### Computed Young's modulus and bulk modulus of crystals of space group P3m1

For 13 crystals of space group P3m1, the table gives Young's modulus and bulk modulus. The values come from PET-OMat-S calculations run in UPET 0.3.1. Not every crystal listed is known to be makeable. Calculations of this kind cannot decide that, and some exist only on paper.

| crystal | Young's modulus (GPa) | bulk modulus (GPa) |
|---|---|---|
| HgCdSe2 | 40 | 42.2 |
| Ga3In3Sb2As4 | 63 | 46.7 |
| Ni2Ir2SiGe | 57 | 177.8 |
| Fe6SiGe2Sn3 | 149 | 106.4 |
| TaSi3C4 | 287 | 198.1 |
| Cd2AsCl | 22 | 23.9 |
| Cu2RhIr | 236 | 201.0 |
| InBSbAs | 82 | 60.4 |
| Ga2CS | 122 | 76.2 |
| CoPdRuSi6 | 111 | 146.6 |
| MnCrSbP | 94 | 55.9 |
| InTlSbN | 16 | 40.2 |
| GaTlBi2 | 34 | 29.9 |

Crystals with a higher Young's modulus mostly have a higher bulk modulus as well. The trend does not hold for Ga2CS and Ni2Ir2SiGe. Although the Young's modulus of Ga2CS is higher (122 GPa versus 57 GPa), its bulk modulus is lower (76.2 GPa versus 177.8 GPa). Averaged over the 4 crystals that contain silicon, the bulk modulus is 157.2 GPa. The remaining crystals average 64.0 GPa.